For 14 crystals of three elements, the band gaps were calculated with HSE06@PBE using GPAW, and the results are given in the table. The geometries used here had been obtained beforehand by relaxation with PBEsol. The mean atomic mass listed in the table is obtained from the formula alone, not from the calculations.

```
crystal                   band gap (eV)  mean atomic mass (u)
Pb3Se2S (P-3m1)                   0.574                 135.3
ZrHfS4 (I-4m2)                    1.295                  66.3
CaBe2As2 (P-3m1)                  1.353                  41.6
Cd2PbS3 (I-4m2)                   1.938                  88.0
KPt2S3 (R-3m)                     2.127                  87.6
TaSbO5 (Amm2)                     3.009                  54.7
BPS4 (I-4)                        3.275                  28.3
SrMgS2 (R-3m)                     3.616                  44.0
Li7BiO6 (R3)                      3.777                  25.3
LiTaO3 (Pnma)                     4.480                  47.2
Zr3SiO8 (P2/m)                    4.650                  35.8
MgNb2O6 (P2_12_12)                4.876                  34.0
KZnF3 (cubic perovskite)          6.293                  32.3
Mg3ZnF8 (Pmmm)                    8.030                  24.2
```

Crystals with a higher mean atomic mass tend to have a smaller band gap. One deviation is seen for TaSbO5 compared with CaBe2As2: the mean atomic mass is higher for TaSbO5 (54.7 u) than for CaBe2As2 (41.6 u), whereas the band gap of TaSbO5 (3.009 eV) is larger than that of CaBe2As2 (1.353 eV).